Calculations with HSE06, run in the unnamed plane-wave code, provide the density and volume per atom of the 6 crystals of space group Pmm2 that contain sulfur in the table below. The formula alone fixes the mean atomic mass, so this column does not depend on the calculations.

| crystal | mean atomic mass (u) | density (g/cm³) | volume per atom (Å³) |
|---|---|---|---|
| Pb6Te3Se2S | 151 | 7.9 | 31.7 |
| Hg4SeS3 | 122 | 7.6 | 26.8 |
| Cd4SeS3 | 78 | 4.9 | 26.3 |
| Nb2SeS | 74 | 7.5 | 16.4 |
| InCuSeS | 72 | 5.2 | 23.1 |
| Zn4SeS3 | 55 | 4.4 | 20.7 |

As a rule, the volume per atom is larger where the mean atomic mass is higher. Nb2SeS runs against this tendency: its mean atomic mass is higher than that of InCuSeS (74 u against 72 u), yet its volume per atom is smaller (16.4 Å³ against 23.1 Å³). The smallest volume per atom belongs to Nb2SeS (16.4 Å³), the largest volume per atom to Pb6Te3Se2S (31.7 Å³).